This table reports calculated gap between filled and empty levels and maximum atomic spin moment for 6 point defects in crystals that contain titanium. The calculations were made with PBE in SIESTA. The geometry of each crystal comes from a prior relaxation with r2SCAN.

```
crystal    crystal structure                             defect  gap between filled and empty levels (eV)  max. spin moment of an atom (μB)
SrTiO3      cubic perovskite   O interstitial, cell of 41 atoms                                     1.349                              1.15
ZrTi3O8                   Pm  Ti interstitial, cell of 25 atoms                                     0.035                              1.12
Zr2HfTiO8              I-42m         Cl-doped, cell of 24 atoms                                     0.038                              0.78
TiO2                P4_2/mnm          P-doped, cell of 24 atoms                                     0.672                              0.59
HfTiO4                I4_1md         Nb-doped, cell of 36 atoms                                     0.000                              0.23
Sc2Ti2O7                C2/m                           16.7% Mg                                     0.000                              0.15
```

Crystals with a larger maximum atomic spin moment mostly have a larger gap between filled and empty levels as well. The Ti interstitial in ZrTi3O8 does not fit this tendency: its maximum atomic spin moment is larger than that of P-doped TiO2 (1.12 μB against 0.59 μB), yet its gap between filled and empty levels is smaller (0.035 eV against 0.672 eV).